The maximum atomic spin moment and gap between filled and empty levels of hydrogen interstitials

This table collects 9 hydrogen interstitials together with their maximum atomic spin moment and gap between filled and empty levels. The values come from calculations with PBEsol, run in Quantum ESPRESSO 7.5.

| crystal | crystal structure | defect | max. spin moment of an atom (μB) | gap between filled and empty levels (eV) |
|---|---|---|---|---|
| NaRhO2 | R-3m | H interstitial, cell of 29 atoms | 0.4 | 0.5 |
| BN | Cmc2_1 | H interstitial, +1.6% biaxial strain in the (11-20) plane, cell of 33 atoms | 0.1 | 0.9 |
| CaCoSi2O6 | C2/c | H interstitial, cell of 41 atoms | 2.4 | 0.0 |
| NiP2O6 | P-31m | H interstitial, cell of 28 atoms | 1.4 | 0.0 |
| MgF2 | P4_2/mnm | H interstitial, cell of 25 atoms | 0.6 | 2.0 |
| Sr2Zr7O16 | R-3 | H interstitial, cell of 26 atoms | 0.1 | 0.2 |
| Sr3AsCl3 | Pm-3m | H interstitial, cell of 29 atoms | 0.1 | 0.3 |
| NaH | I4/mmm | H interstitial, +0.5% biaxial strain in the (001) plane, cell of 33 atoms | 0.1 | 0.3 |
| GaAlN2 | P3m1 | H interstitial, cell of 37 atoms | 0.1 | 0.0 |

For this set of crystals, there is no clear link between the gap between filled and empty levels and the maximum atomic spin moment.